### Results for point defects in crystals that contain tellurium: defect formation energy and maximum shift of a host atom

For 11 point defects in crystals that contain tellurium, I calculated the defect formation energy and maximum shift of a host atom with PET-OMat-S+D3(BJ) as implemented in UPET. The results are collected in the following table.

| crystal | crystal structure | defect | defect formation energy (eV) | max. shift of a host atom (Å) |
|---|---|---|---|---|
| Sb2Te3 | R-3m | Li interstitial, cell of 36 atoms | −1.1 | 0.12 |
| LiInTe2 | I-42d | Li interstitial, cell of 33 atoms | −0.9 | 0.15 |
| WTeSe | P-6m2 | Se-on-Te antisite, cell of 24 atoms | −0.7 | 0.03 |
| In2TeSe | R3m | Se-on-Te antisite, cell of 28 atoms | −0.5 | 0.09 |
| Bi2Sb2Te5Se | R3m | Bi-on-Sb antisite (next to 6 Te), cell of 30 atoms | −0.2 | 0.08 |
| Ga2In2TeSe3 | P3m1 | In-on-Ga antisite (next to 1 In and 3 Se), cell of 32 atoms | 0.0 | 0.17 |
| BiSbTe3 | R3m | Sb-on-Bi antisite, cell of 35 atoms | 0.2 | 0.08 |
| In2HgTe4 | I-4 | H interstitial, cell of 36 atoms | 0.7 | 0.60 |
| Al2TeSe | R3m | Al interstitial, cell of 53 atoms | 1.4 | 1.70 |
| Bi2Te3 | R-3m | Te vacancy (6-fold site), −2.25% biaxial strain in the (0001) plane, cell of 34 atoms | 1.5 | 0.18 |
| Bi3SbTe6 | – | Bi vacancy (site 3 of 3), sheet, cell of 19 atoms | 2.0 | 2.14 |

Looking at the defect formation energies and maximum shifts of a host atom together, a higher defect formation energy is mostly accompanied by a larger maximum shift of a host atom. For the Sb-on-Bi antisite in BiSbTe3 and the Li interstitial in LiInTe2, the trend is reversed: the Sb-on-Bi antisite in BiSbTe3 has the higher defect formation energy of the two (0.2 eV and −0.9 eV), but the maximum shift of a host atom of the Sb-on-Bi antisite in BiSbTe3 (0.08 Å) is smaller than that of the Li interstitial in LiInTe2 (0.15 Å). The maximum shift of a host atom ranges from 0.03 Å for the Se-on-Te antisite in WTeSe to 2.14 Å for the Bi vacancy in Bi3SbTe6. The defects are neutral, and their energies are for atoms exchanged with the pure elements.